### Crystals with the Heusler structure compared by volume per atom and formation energy

The following 16 crystals with the Heusler structure were calculated with MACE-MPA-0, using MACE. For each crystal the table shows the volume per atom and formation energy.

| crystal | volume per atom (Å³) | formation energy (eV/atom) |
|---|---|---|
| Mg2MnIn | 19.98 | 0.150 |
| Ni2AgGe | 13.36 | 0.004 |
| YTlAu2 | 22.46 | -0.569 |
| Ca2AuAs | 24.06 | -0.972 |
| MnBe2Co | 9.39 | -0.258 |
| FePd2Ir | 15.00 | 0.243 |
| MnCuPd2 | 14.35 | -0.233 |
| LiAl2Co | 12.42 | -0.396 |
| FeNi2Pt | 12.68 | -0.040 |
| CsNa2Sb | 32.98 | -0.369 |
| NiAu2Sn | 17.32 | 0.058 |
| LiMg2Ag | 18.56 | -0.212 |
| Zn2RhRu | 13.89 | -0.104 |
| CrCo2Si | 11.21 | -0.281 |
| HfNi2Sn | 15.38 | -0.495 |
| MgNi2Ge | 13.03 | -0.288 |

The volume per atom is largest for CsNa2Sb (32.98 Å³) and smallest for MnBe2Co (9.39 Å³). For this set of crystals, the formation energy does not follow the volume per atom in any obvious way. The mean volume per atom is 11.01 Å³ for the 3 crystals that contain cobalt and 17.93 Å³ for all others.